### Computed Poisson's ratio, Young's modulus, elastic constant C12 and Debye temperature for crystals of three elements

Below are 11 crystals of three elements, each with its Poisson's ratio, Young's modulus, elastic constant C12 and Debye temperature as calculated with SevenNet-l3i5 in SevenNet.

```
crystal                    Poisson's ratio  Young's modulus (GPa)  C12 (GPa)  elastic Debye temperature (K)
TiSiO4 (R-3m)                       0.3894                  70.69         93                            453
Sc6AsN5 (P31m)                      0.3809                  78.57        107                            376
CuScO2 (R-3m)                       0.3618                 107.61         69                            423
KPbF3 (cubic perovskite)            0.3300                  43.18         18                            226
GaInS2 (P4/mmm)                     0.3299                  59.49         51                            258
HfGeO4 (I4_1/amd)                   0.3110                 230.17         78                            504
MgNi2Si (P6_3/mmc)                  0.2865                 143.99        100                            456
K3SbO3 (I-43m)                      0.2683                  31.55         14                            238
SrTiO3 (cubic perovskite)           0.2491                 249.12         98                            642
Sc4GaN5 (I4/mmm)                    0.2378                 312.21         93                            762
Ca3MgO (Pm-3m)                      0.2319                  49.73         22                            348
```

K3SbO3 marks the lower end of the Young's modulus values with 31.55 GPa, and Sc4GaN5 the upper end with 312.21 GPa. Where the Young's modulus is higher, the Debye temperature is mostly higher too. Sc6AsN5 departs from this tendency: its Young's modulus is higher than that of TiSiO4 (78.57 GPa against 70.69 GPa), yet its Debye temperature is lower (376 K against 453 K).